### Nitrogen vacancies compared by outward shift of the neighbours and maximum gap near the Fermi level

The table lists the outward shift of the neighbours and maximum gap near the Fermi level of 8 nitrogen vacancies, calculated with PBEsol in VASP 6.6.1.

| crystal | crystal structure | defect | mean outward shift of neighbours (Å) | max. gap near the Fermi level (eV) |
|---|---|---|---|---|
| Sc4InN5 | R-3m | N vacancy (site 1 of 3), cell of 29 atoms | 0.099 | 0.598 |
| Al3GaIn2N6 | Cm | N vacancy (site 3 of 6), cell of 35 atoms | 0.010 | 1.798 |
| Sc2InN3 | P2_1/m | N vacancy (next to 1 In and 5 Sc), cell of 23 atoms | 0.040 | 1.056 |
| Si3N4 | I-43d | N vacancy, cell of 27 atoms | -0.063 | 1.845 |
| Sc3GaN4 | Pmmm | N vacancy (site 2 of 3), cell of 31 atoms | 0.062 | 0.243 |
| Si2GeN4 | Imma | N vacancy (next to 1 Ge and 3 Si), cell of 27 atoms | 0.017 | 0.994 |
| ZrSi3GeSnN8 | R3m | N vacancy (next to 3 Si and 1 Sn), cell of 27 atoms | 0.048 | 0.804 |
| Sc5InN6 | C2/m | N vacancy (next to 6 Sc), cell of 35 atoms | 0.088 | 0.424 |

The largest maximum gap near the Fermi level in the table belongs to the N vacancy in Si3N4 (1.845 eV), the smallest to the N vacancy in Sc3GaN4 (0.243 eV). Across the table, outward shift of the neighbours and maximum gap near the Fermi level mostly move in opposite directions, a larger outward shift of the neighbours usually meaning a smaller maximum gap near the Fermi level.

Despite an outward shift of the neighbours of 0.099 Å, larger than the 0.062 Å of the N vacancy in Sc3GaN4, the N vacancy in Sc4InN5 has a maximum gap near the Fermi level of 0.598 eV, which is larger than the 0.243 eV of the N vacancy in Sc3GaN4. Averaged over the 4 entries that contain scandium, the maximum gap near the Fermi level is 0.580 eV. For the rest it is 1.360 eV.